Values of formation energy, mean nearest-neighbour distance and density are given for 17 crystals that contain fluorine. They were obtained from PET-MAD-S 1.6 calculations run in UPET 0.3.1. The column of mean atomic mass is obtained directly from the composition.

```
crystal            structure  formation energy (eV/atom)  mean atomic mass (u)  mean nearest-neighbour distance (Å)  density (g/cm³)
Tl3GeF7               P4/mbm                       -2.37                    74                                2.174              7.2
Cs2HF                   R-3m                       -1.56                    71                                3.055              4.1
Zn2CdBr4F2            I4/mmm                       -1.46                    67                                2.328              4.5
Rb4PF                  P-6m2                       -0.96                    65                                3.311              3.3
TiTl2F6                P-3m1                       -3.04                    63                                2.103              6.6
CaHgF3                   R3c                       -2.82                    60                                2.303              6.0
LuYCl3F3                Fmm2                       -3.47                    53                                2.303              3.3
Y2CF                    R-3m                       -1.80                    52                                2.498              5.2
CsRbSnF6                P3m1                       -3.02                    50                                2.212              4.6
PdF2                P4_2/mnm                       -1.24                    48                                2.022              6.0
In2H2Cl3F               Fmmm                       -0.95                    45                                2.150              3.4
SrF2                    Pnma                       -4.24                    42                                2.464              4.7
AlSbP2F2                P2/m                       -1.09                    41                                2.048              3.6
KPdF3       cubic perovskite                       -2.07                    41                                2.297              4.4
GeF2              P2_12_12_1                       -2.19                    37                                1.853              3.7
KNa2ScF6               Fm-3m                       -3.34                    24                                2.271              2.3
Na3ClF2                 C2/c                       -2.60                    24                                2.323              2.5
```

Sorting by formation energy does not bring the values of mean atomic mass into any recognizable order.